The table below collects the outward shift of the neighbours, maximum shift of a host atom and defect formation energy of 10 fluorine vacancies, all of which were calculated with SevenNet-l3i5 in SevenNet.

```
crystal    crystal structure                                                                 defect  mean outward shift of neighbours (Å)  max. shift of a host atom (Å)  defect formation energy (eV)
AlF3                    Cmcm                              F vacancy (site 4 of 4), cell of 23 atoms                                  0.05                           0.09                         6.791
Li4NF                 I4_1/a                                            F vacancy, cell of 23 atoms                                  0.12                           0.12                         6.157
RbCaF3      cubic perovskite                                            F vacancy, cell of 39 atoms                                  0.08                           0.15                         4.773
BaSrF4                Pmn2_1                    F vacancy (next to 1 Ba and 2 Sr), cell of 23 atoms                                  0.12                           0.15                         5.766
CaF2                fluorite                                            F vacancy, cell of 47 atoms                                  0.16                           0.17                         6.550
Zr3PbO4F6              Fm-3m                                            F vacancy, cell of 27 atoms                                  0.08                           0.18                         4.571
KH3F4                   R-3c                              F vacancy (next to 3 H), cell of 31 atoms                                  0.20                           0.20                         5.887
Cs2ClF                  R-3m  F vacancy, −1.2% biaxial strain in the (0001) plane, cell of 27 atoms                                  0.20                           0.20                         3.940
Mg3CdF8                 Pmmm                              F vacancy (site 2 of 4), cell of 35 atoms                                  0.26                           0.29                         5.186
CuSnF6                   P-1                              F vacancy (site 3 of 3), cell of 31 atoms                                  0.04                           0.55                         2.992
```

The maximum shift of a host atom and the defect formation energy tend to run in opposite directions here: a larger maximum shift of a host atom usually goes together with a lower defect formation energy. An exception can be seen in the F vacancy in KH3F4 compared with the F vacancy in RbCaF3, since the F vacancy in KH3F4 has a larger maximum shift of a host atom (0.20 Å as opposed to 0.15 Å) but a higher defect formation energy (5.887 eV as opposed to 4.773 eV).